Maximum shift of a host atom, gap between filled and empty levels and maximum atomic spin moment across gallium vacancies in crystals that contain nitrogen, calculated values

Below are the maximum shift of a host atom, gap between filled and empty levels and maximum atomic spin moment for 9 gallium vacancies in crystals that contain nitrogen. All values come from r2SCAN calculations that I ran in the unnamed code.

| crystal | crystal structure | defect | max. shift of a host atom (Å) | gap between filled and empty levels (eV) | max. spin moment of an atom (μB) |
|---|---|---|---|---|---|
| AlGa3P2N2 | Cm | Ga vacancy (next to 2 N), cell of 31 atoms | 0.569 | 0.000 | 0.2 |
| AlGa2In3N6 | Cm | Ga vacancy (site 2 of 2), cell of 35 atoms | 0.314 | 0.165 | 0.6 |
| GaIn3N4 | P-43m | Ga vacancy, cell of 31 atoms | 0.409 | 0.254 | 0.5 |
| AlGa3In4N8 | Cm | Ga vacancy (site 3 of 3), cell of 31 atoms | 0.438 | 0.278 | 0.6 |
| GaInN2 | P-4m2 | Ga vacancy, −0.5% biaxial strain in the (001) plane, cell of 31 atoms | 0.332 | 0.346 | 0.5 |
| Sc3AlGa2N6 | Cm | Ga vacancy (site 1 of 2), cell of 35 atoms | 0.339 | 0.438 | 0.6 |
| GaAlN2 | Cm | Ga vacancy (site 1 of 3), cell of 35 atoms | 0.192 | 0.440 | 0.5 |
| AlGa2N3 | Imm2 | Ga vacancy, cell of 29 atoms | 0.193 | 0.546 | 0.5 |
| Ga3AlN4 | P3m1 | Ga vacancy (site 2 of 3), cell of 31 atoms | 0.243 | 0.619 | 0.6 |

- In general, a larger gap between filled and empty levels goes with a smaller maximum shift of a host atom in this set, with some exceptions.
- An example against the trend: the Ga vacancy in AlGa3In4N8 has a larger gap between filled and empty levels than the Ga vacancy in AlGa2In3N6, 0.278 eV compared with 0.165 eV, and still a larger maximum shift of a host atom, 0.438 Å compared with 0.314 Å.
- I find the largest gap between filled and empty levels for the Ga vacancy in Ga3AlN4, 0.619 eV, and the smallest gap between filled and empty levels for the Ga vacancy in AlGa3P2N2, 0.000 eV.